Calculated with r2SCAN in VASP, the degree of spin polarisation near the Fermi level and density of states near the Fermi level of 10 crystals that contain silicon are set out below. Each structure had first been relaxed with PBEsol. Unlike the other values, the mean atomic mass is fixed by the formula and was not calculated.

| crystal | structure | mean atomic mass (u) | degree of spin polarisation (%) | DOS within 0.2 eV of the Fermi level (states/eV per atom) |
|---|---|---|---|---|
| Co3Si2SeS | R3m | 49.1 | 92.2 | 0.27 |
| LaMnRuSi2 | I-4m2 | 70.2 | 28.1 | 0.31 |
| Zr3Co3SiGe2 | P-6 | 69.3 | 6.7 | 0.41 |
| Co3Pd2RuSi3 | Amm2 | 63.9 | 18.6 | 0.47 |
| MnSi | zinc blende | 41.5 | 5.7 | 0.47 |
| MnSi | P6_3/mmc | 41.5 | 16.7 | 0.47 |
| LaCoCuSi2 | I-4m2 | 63.5 | 29.9 | 0.48 |
| CrMoSi2 | P2_1 | 51.0 | 24.7 | 0.51 |
| MnCrSi2 | Pmn2_1 | 40.8 | 48.0 | 0.52 |
| LaMnSi | P4/nmm | 74.0 | 74.2 | 0.62 |

Of the crystals listed, Co3Si2SeS has the highest degree of spin polarisation near the Fermi level (92.2 %) and MnSi (zinc blende) the lowest degree of spin polarisation near the Fermi level (5.7 %). In this table the density of states near the Fermi level and the degree of spin polarisation near the Fermi level show no clear relation.